### Exercise on crystals of space group Pm that contain phosphorus: lattice parameter b and volume per atom

Using ABINIT at the PBE level, we computed the lattice parameter b and volume per atom of 7 crystals of space group Pm that contain phosphorus. The table collects these results.

```
crystal	b (Å)	volume per atom (Å³)
Ga4Sb2AsP	4.19	25.97
Ga10SbAsP8	3.96	21.98
Al4Sb2AsP	4.18	25.83
Sc2AlBP4	3.79	19.61
AlGa2BP4	3.70	18.39
ScAlGaBP4	3.70	19.18
Al2GaBP2N2	3.38	13.53
```

Compare the volume per atom with the lattice parameter b: where one is larger, the other is usually larger too. Among the crystals that contain boron, 4 in number, the lattice parameter b averages 3.64 Å. The other crystals average 4.11 Å.